# Table of volume per atom, density of states near the Fermi level and formation energy for crystals of three elements

The volume per atom, density of states near the Fermi level and formation energy were calculated for 10 crystals of three elements. The method is PBE. The program is the unnamed code. Note on the mean atomic mass: it is taken from the formula. It was not calculated.

| crystal | volume per atom (Å³) | DOS within 0.2 eV of the Fermi level (states/eV per atom) | formation energy (eV/atom) | mean atomic mass (u) |
|---|---|---|---|---|
| Co2CuAg (P4mm) | 12.982 | 0.742 | 0.20 | 72.3 |
| TiPt2Si (Pmc2_1) | 15.524 | 0.591 | −0.80 | 116.5 |
| CoNi2Pt (C2/m) | 12.296 | 1.273 | −0.04 | 92.8 |
| Co3RuN (C2) | 11.062 | 1.262 | 0.33 | 58.4 |
| NaPt4Sb2 (R-3m) | 20.438 | 0.616 | −0.28 | 149.5 |
| GaAg6Sb (P-6m2) | 18.816 | 0.276 | 0.02 | 104.8 |
| AlNiCu (Cm) | 12.357 | 0.506 | −0.27 | 49.7 |
| TiGaO3 (cubic perovskite) | 11.616 | 0.346 | −1.89 | 33.1 |
| LiScTa (P6_3/mmc) | 18.670 | 1.356 | 0.37 | 77.6 |
| In2Ni3S2 (R-3m) | 16.619 | 0.490 | −0.42 | 67.1 |

The volume per atom ranges from 11.062 Å³ for Co3RuN to 20.438 Å³ for NaPt4Sb2. Crystals with a larger volume per atom mostly have a higher mean atomic mass.

In2Ni3S2 is an exception. Its volume per atom is larger than that of CoNi2Pt (16.619 Å³ against 12.296 Å³). But its mean atomic mass is lower: 67.1 u against 92.8 u. Among the crystals, 3 contain cobalt. On average, their volume per atom is 12.113 Å³. The remaining crystals average 16.291 Å³.